**Calculated density, maximum atomic spin moment and mean nearest-neighbour distance for crystals of two elements**

The table below lists the density, maximum atomic spin moment and mean nearest-neighbour distance of 9 crystals of two elements, all calculated with PBEsol in VASP.

| crystal | structure | density (g/cm³) | max. spin moment of an atom (μB) | mean nearest-neighbour distance (Å) |
|---|---|---|---|---|
| FeNi7 | Cmmm | 9.249 | 2.7 | 2.45 |
| FeF3 | R-3c | 3.591 | 4.0 | 1.92 |
| GdB6 | Pm-3m | 5.394 | 6.6 | 1.82 |
| CrCu5 | Cmmm | 8.639 | 3.1 | 2.53 |
| Fe2Pb | P6_3/mmc | 11.642 | 2.6 | 2.60 |
| Gd2In | P6_3/mmc | 8.613 | 7.0 | 3.17 |
| Fe3Mo | Fm-3m | 9.209 | 2.4 | 2.49 |
| Co4N | Pm-3m | 8.393 | 1.9 | 1.99 |
| TiCu7 | Fm-3m | 8.478 | 0.5 | 2.57 |

The maximum atomic spin moment is largest for Gd2In, at 7.0 μB, and smallest for TiCu7, at 0.5 μB. In this table the maximum atomic spin moment and the density show no clear relation to each other.